# Calculated minimum direct gap and lattice thermal conductivity at 300 K for crystals of space group P3m1

This table covers 9 crystals of space group P3m1. Its columns hold the minimum direct gap and lattice thermal conductivity at 300 K, which we obtain from r2SCAN calculations in the unnamed code. Unlike the other columns, the mean atomic mass is not a calculated result but follows from the formula.

```
crystal     minimum direct gap (eV)  mean atomic mass (u)  lattice thermal conductivity at 300 K (W/(m K))
Cd3HgSe4                      0.481                   107                                              1.9
Cd3HgTe4                      0.570                   131                                              1.9
Cd3HgS4                       0.953                    83                                              3.0
Cd3Se2S                       1.122                    88                                              6.1
Al5GaSb6                      1.026                    78                                             41.6
Al3Ga3AsP5                    1.848                    43                                             46.9
Al5GaAs6                      1.792                    55                                             52.4
Al6As5P                       2.274                    47                                             57.5
AlGa3P4                       1.889                    45                                             64.0
```

The 4 crystals that contain cadmium have a mean lattice thermal conductivity at 300 K of 3.2 W/(m K), while the others average 52.5 W/(m K). Crystals with a higher lattice thermal conductivity at 300 K mostly have a larger minimum direct gap as well. Al5GaSb6 and Cd3Se2S break the tendency. The lattice thermal conductivity at 300 K is higher for Al5GaSb6 (41.6 W/(m K), against 6.1 W/(m K)), while the minimum direct gap is smaller for Al5GaSb6 (1.026 eV, against 1.122 eV).